# Results on minimum direct gap and electron affinity for single layers that contain selenium

The following table gives calculated values for 6 single layers that contain selenium. The minimum direct gap and electron affinity were computed with r2SCAN, and all runs were performed with GPAW. Before the present calculations, LDA had been used to relax the crystal structures.

\begin{tabular}{lrr}
\hline
crystal & minimum direct gap (eV) & electron affinity (eV) \\
\hline
GeSnSe4 & 0.66 & 5.48 \\
ZrHfSeS3 & 1.07 & 5.25 \\
Sn2Se3S & 1.17 & 5.22 \\
Zr2Se3S & 0.71 & 5.21 \\
Sc2TeSe2 & 1.71 & 4.60 \\
WMoSe4 & 1.72 & 3.68 \\
\hline
\end{tabular}

Crystals with a larger electron affinity tend to have a smaller minimum direct gap, although the relation is not strict. ZrHfSeS3 and Zr2Se3S form an exception: the larger electron affinity belongs to ZrHfSeS3 (5.25 eV, compared with 5.21 eV), whereas its minimum direct gap (1.07 eV) is larger than that of Zr2Se3S (0.71 eV). The largest electron affinity in the table belongs to GeSnSe4 (5.48 eV), the smallest to WMoSe4 (3.68 eV).